The table below gives calculated values of the volume per atom, longitudinal speed of sound and elastic constant C12 for 15 crystals that contain molybdenum. All calculations used PBE as implemented in the unnamed plane-wave code.

```
crystal             volume per atom (Å³)  longitudinal speed of sound (km/s)  C12 (GPa)
Cs2MoCl6 (Fm-3m)                    33.2                                2.03       6.98
Cs2TlMoF6 (Fm-3m)                   21.9                                2.94      17.25
MoPb2 (P6_222)                      22.7                                3.33      57.15
CsScMo2O8 (P-3m1)                   21.0                                3.63      32.43
CsLiMoO4 (F-43m)                    22.1                                3.85      27.66
Hf2TiMo (Heusler)                   19.2                                4.07     110.37
MoTe2 (Pa-3)                        25.8                                4.24      45.01
Zn3Mo (Cu3Au type)                  14.4                                5.33     101.25
TiNbMo2 (Heusler)                   16.3                                5.41     148.13
MoSiAs (P4/nmm)                     15.6                                6.20     138.56
W2MoN3 (I4/mmm)                     10.4                                6.51     337.83
Mo3Si (Pm-3n)                       14.8                                6.89     140.91
K2OsMoO6 (P4/mmm)                   12.2                                7.31     122.39
MoN (NiAs type)                     10.1                                7.43     242.66
NbMoN2 (P-3m1)                      10.5                                8.37     213.66
```

The longitudinal speed of sound ranges from 2.03 km/s for Cs2MoCl6 to 8.37 km/s for NbMoN2. Crystals with a higher elastic constant C12 tend to have a higher longitudinal speed of sound as well. Exceptions do occur. TiNbMo2 has a higher elastic constant C12 than K2OsMoO6 (148.13 GPa against 122.39 GPa), yet its longitudinal speed of sound is lower (5.41 km/s against 7.31 km/s).